### Crystals that contain sodium compared by maximum atomic spin moments

None of the values in this table are measured. The maximum atomic spin moments of these 6 crystals that contain sodium come from PW91 calculations carried out in SIESTA 5.4.2. Before these calculations, the structures had been relaxed with PBE, which is not the method used for the values here. The mean atomic mass follows from the formula of each crystal and was not calculated.

```
crystal     structure  max. spin moment of an atom (μB)  mean atomic mass (u)
K2NaMoF6        Fm-3m                               2.5                 31.11
NaMnO2           C2/m                               3.5                 27.48
NaScMn2O6       I-42m                               2.6                 27.38
NaCrO2           C2/m                               2.7                 26.75
K2NaCrF6        Fm-3m                               2.7                 26.72
NaLiTiCoO4         Cm                               2.5                 25.09
```

In this table there is no clear relation between maximum atomic spin moment and mean atomic mass.